The density and mean nearest-neighbour distance of crystals that contain hafnium

Calculations with PET-OMat-S in UPET 0.3.1 supplied the density and mean nearest-neighbour distance of the 10 crystals that contain hafnium shown in the table. The mean atomic mass is not a calculated result but follows directly from the chemical formula.

```
crystal     structure  mean atomic mass (u)  density (g/cm³)  mean nearest-neighbour distance (Å)
HfTiGa4          Pmmm                    84             8.17                                 2.64
ZrHfV2O8         C222                    42             5.35                                 1.99
Hf3NbN4          C2/m                    86            12.32                                 2.24
Hf3CN2           Cmmm                    96            13.32                                 2.28
HfTi2VO8        P-4m2                    38             5.10                                 1.98
Zr3HfO8          Cmmm                    48             7.24                                 2.20
MgHfSe3           R-3                    88             6.01                                 2.66
Y4Zr3HfO14       R-3m                    47             5.86                                 2.14
ZrHfTi3N5        Imm2                    48             7.56                                 2.16
ZrHfSi2        P2_1/c                    81             7.76                                 2.60
```

Where the mean nearest-neighbour distance is larger, the mean atomic mass is usually higher too. One departure from the trend concerns HfTiGa4 and Hf3CN2. The mean nearest-neighbour distance is 2.64 Å for HfTiGa4 and 2.28 Å for Hf3CN2, while the mean atomic mass is 84 u and 96 u respectively, so the mean atomic mass of HfTiGa4 is lower. The mean nearest-neighbour distance is largest for MgHfSe3, with 2.66 Å, and smallest for HfTi2VO8, with 1.98 Å.